# Crystals of space group R3m: elastic constant C11, minimum direct gap and linear thermal expansion coefficient at 300 K

Listed below are the elastic constant C11, minimum direct gap and linear thermal expansion coefficient at 300 K of 17 crystals of space group R3m. All values were obtained from PBEsol calculations in VASP 6.6.1.

\begin{tabular}{lrrr}
\hline
crystal & C11 (GPa) & minimum direct gap (eV) & linear thermal expansion at 300 K (×10⁻⁶/K) \\
\hline
CdZnS2 & 102.8 & 1.27 & 5.91 \\
GaAl3As4 & 133.1 & 1.15 & 4.64 \\
Ga4AsP3 & 157.4 & 1.22 & 5.47 \\
MgHgSe2 & 75.4 & 0.21 & 3.33 \\
NaCNO & 35.4 & 4.56 & 38.07 \\
In4AsP3 & 111.7 & 0.20 & 4.72 \\
AlBAs2 & 165.7 & 0.53 & 5.21 \\
GeSnSeS & 104.4 & 0.16 & 13.80 \\
AlInP2 & 133.8 & 1.54 & 3.98 \\
Ga3AlAs4 & 134.0 & 0.64 & 5.77 \\
Al4Sb3P & 103.9 & 0.25 & 4.04 \\
MgSe & 70.0 & 2.52 & 5.17 \\
MgS & 85.6 & 3.32 & 4.92 \\
Cd2TeSe & 69.7 & 0.15 & 5.42 \\
MgTe & 53.1 & 2.37 & 4.12 \\
GaInN2 & 260.7 & 0.18 & 4.45 \\
InAlSb2 & 84.8 & 0.40 & 4.96 \\
\hline
\end{tabular}

The largest linear thermal expansion coefficient at 300 K in the table is found for NaCNO, with 38.07 ×10⁻⁶/K. The smallest linear thermal expansion coefficient at 300 K is that of MgHgSe2, with 3.33 ×10⁻⁶/K. The minimum direct gap and the linear thermal expansion coefficient at 300 K show no systematic relation here.